Calculations with r2SCAN in the unnamed plane-wave code give the maximum shift of a host atom, defect formation energy, maximum gap near the Fermi level and outward shift of the neighbours listed below for 9 point defects in crystals that contain indium.

```
crystal     crystal structure                                                    defect  max. shift of a host atom (Å)  defect formation energy (eV)  max. gap near the Fermi level (eV)  mean outward shift of neighbours (Å)
Ga5InN6                  P3m1                 N vacancy (site 2 of 6), cell of 47 atoms                          0.223                           1.6                                 1.8                                  −0.1
Al2GaInO6                  R3                       Al-on-Ga antisite, cell of 40 atoms                          0.063                          −2.9                                 4.0                                  −0.1
GaInN2                     Cm                 N vacancy (site 6 of 6), cell of 35 atoms                          0.286                           2.4                                 1.6                                   0.0
AlIn7N8                    Cm                 N vacancy (site 1 of 6), cell of 31 atoms                          0.454                           2.2                                 1.2                                   0.0
Sc3Ga2InN6                 Cm         Sc-on-Ga antisite (site 1 of 2), cell of 24 atoms                          0.084                          −4.0                                 1.6                                   0.0
YScInN3                  I4mm  N vacancy (next to 1 In, 4 Sc and 1 Y), cell of 29 atoms                          0.455                           3.0                                 0.9                                   0.1
Ga3InCu4O8               P2/m         In-on-Ga antisite (site 2 of 3), cell of 32 atoms                          0.146                           1.3                                 1.0                                   0.1
MgGaInO4                  R3m                              Mg vacancy, cell of 27 atoms                          0.182                           9.7                                 2.0                                   0.2
InCu7O4                  C2/m         In-on-Cu antisite (site 2 of 4), cell of 36 atoms                          1.646                           0.0                                 0.3                                   0.8
```

The maximum shift of a host atom broadly runs against the maximum gap near the Fermi level: where the maximum gap near the Fermi level is larger, the maximum shift of a host atom is mostly smaller. An exception is found in the N vacancy in GaInN2 and the In-on-Ga antisite in Ga3InCu4O8: although the maximum gap near the Fermi level of the N vacancy in GaInN2 is larger (1.6 eV against 1.0 eV), its maximum shift of a host atom is larger than that of the In-on-Ga antisite in Ga3InCu4O8 (0.286 Å against 0.146 Å). The tendency is also not followed by the Mg vacancy in MgGaInO4 relative to the Sc-on-Ga antisite in Sc3Ga2InN6. At 2.0 eV, the maximum gap near the Fermi level of the Mg vacancy in MgGaInO4 is larger than that of the Sc-on-Ga antisite in Sc3Ga2InN6 (1.6 eV), whereas the maximum shift of a host atom of the Mg vacancy in MgGaInO4, at 0.182 Å, is larger than that of the Sc-on-Ga antisite in Sc3Ga2InN6, at 0.084 Å. The maximum shift of a host atom ranges from 0.063 Å for the Al-on-Ga antisite in Al2GaInO6 to 1.646 Å for the In-on-Cu antisite in InCu7O4. Averaged over the 6 crystals that contain gallium, the maximum shift of a host atom is 0.164 Å. For the remaining crystals the mean is 0.852 Å. The energies listed are those of neutral defects, with the pure elements as the reservoir for exchanged atoms.